For 6 point defects in crystals that contain silicon, the defect formation energy and outward shift of the neighbours were calculated with LDA, using CP2K, and are collected in the following table.

| crystal | crystal structure | defect | defect formation energy (eV) | mean outward shift of neighbours (Å) |
|---|---|---|---|---|
| ZrSi2Ge2SnN8 | Pm | Zr-on-Si antisite (site 2 of 2), cell of 28 atoms | 0.58 | 0.22 |
| SiGe | R3m | Ge-on-Si antisite (next to 1 Ge and 3 Si), +2.4% biaxial strain in the (0001) plane, cell of 32 atoms | -0.14 | 0.03 |
| SiGe3 | P6_3mc | Si-on-Ge antisite (next to 1 Ge and 3 Si), cell of 32 atoms | -0.10 | -0.03 |
| TiSiO4 | F-43m | Si-on-Ti antisite, cell of 24 atoms | 1.26 | -0.15 |
| Si2GeC | P3m1 | C-on-Si antisite (3-fold site), cell of 36 atoms | 4.76 | -0.27 |
| Si3Sn | P-6m2 | Sn vacancy, cell of 31 atoms | 2.18 | -0.78 |

The outward shift of the neighbours is largest for the Zr-on-Si antisite in ZrSi2Ge2SnN8 (0.22 Å) and smallest for the Sn vacancy in Si3Sn (-0.78 Å). Where the defect formation energy is higher, the outward shift of the neighbours is mostly smaller. Against this tendency, the Zr-on-Si antisite in ZrSi2Ge2SnN8 has a higher defect formation energy than the Ge-on-Si antisite in SiGe (0.58 eV against -0.14 eV) and still a larger outward shift of the neighbours (0.22 Å against 0.03 Å). The energies listed are for neutral defects, where atoms are exchanged with the pure elements.